The table below lists the elastic constant C44, Debye temperature and shear modulus of 12 crystals of four elements, all calculated with SevenNet-0 in SevenNet.

| crystal | structure | C44 (GPa) | elastic Debye temperature (K) | shear modulus (GPa) |
|---|---|---|---|---|
| ZrHfVO6 | P3m1 | 124 | 507 | 80.88 |
| Y2ScAlO6 | P-6m2 | 90 | 548 | 66.00 |
| CaLaAlO4 | I4mm | 88 | 550 | 76.17 |
| Ba2Sn3PbO9 | P4/mmm | 75 | 440 | 78.87 |
| CrWMo2N4 | P-3m1 | 57 | 450 | 84.04 |
| LiYbRhSb | F-43m | 44 | 229 | 30.02 |
| La2ScAlO6 | R-3 | 36 | 401 | 46.14 |
| CaSnSO2 | P4/mmm | 33 | 467 | 57.58 |
| CaAlAsO | P6_3mc | 28 | 368 | 30.29 |
| ZrHfSn2O6 | R3m | 28 | 323 | 38.19 |
| La2VCuS6 | Fm-3m | 18 | 252 | 20.10 |
| Mg3HgSe2S2 | P3m1 | 13 | 222 | 15.30 |

- Going up in shear modulus, the elastic constant C44 mostly goes up as well: a higher shear modulus tends to come with a higher elastic constant C44.
- It doesn't hold for CrWMo2N4 and Y2ScAlO6. With 84.04 GPa against 66.00 GPa, CrWMo2N4 has the higher shear modulus of the two, yet its elastic constant C44 (57 GPa) is lower than that of Y2ScAlO6 (90 GPa).
- Likewise for CaSnSO2 and LiYbRhSb, the shear modulus is higher for CaSnSO2 (57.58 GPa, compared with 30.02 GPa for LiYbRhSb), and still the elastic constant C44 of CaSnSO2 is lower (33 GPa, compared with 44 GPa).
- The highest elastic constant C44 here belongs to ZrHfVO6, at 124 GPa. The lowest elastic constant C44 belongs to Mg3HgSe2S2, at 13 GPa.
- The mean elastic constant C44 is 21 GPa among the 3 crystals that contain sulfur and 63 GPa among the remaining ones.

Whether each of these crystals can actually be made isn't something these calculations reveal, and some of them exist only on paper.